Crystals that contain carbon: refractive index, minimum optical phonon frequency and band gap

The refractive index, minimum optical phonon frequency and band gap below were calculated for 8 crystals that contain carbon with PBEsol, using the unnamed code.

| crystal | structure | long-wavelength refractive index | min. optical phonon at Γ (cm⁻¹) | band gap (eV) |
|---|---|---|---|---|
| Al4C3 | R-3m | 2.85 | 167.9 | 1.3 |
| GeC | P6_3mc | 2.84 | 117.0 | 2.0 |
| SiC | P6_3mc | 2.68 | 188.5 | 2.1 |
| CuCSN | R3m | 2.25 | 128.9 | 2.1 |
| MgC2 | rutile | 2.07 | −102.5 | 2.3 |
| CaZnC2O6 | R-3 | 1.77 | 130.0 | 4.1 |
| CaCdC2O6 | R-3 | 1.76 | 95.8 | 3.6 |
| CaMgC2O6 | R-3 | 1.68 | 148.9 | 5.1 |

Crystals with a larger band gap mostly have a lower refractive index. CaZnC2O6 and CaCdC2O6 break the pattern. The band gap of CaZnC2O6 is larger (4.1 eV against 3.6 eV), but its refractive index is higher (1.77 against 1.76).

Of all entries, CaMgC2O6 has the largest band gap (5.1 eV) and Al4C3 the smallest (1.3 eV). Averaged over the 3 crystals that contain calcium, the band gap is 4.3 eV. Over the remaining crystals it is 2.0 eV. Band gaps from PBEsol are usually smaller than measured ones. Imaginary frequencies are listed as negative values. Where one appears, the structure is not stable in this form. Such calculations say nothing about whether every one of these crystals can be made, and some have been described only on paper.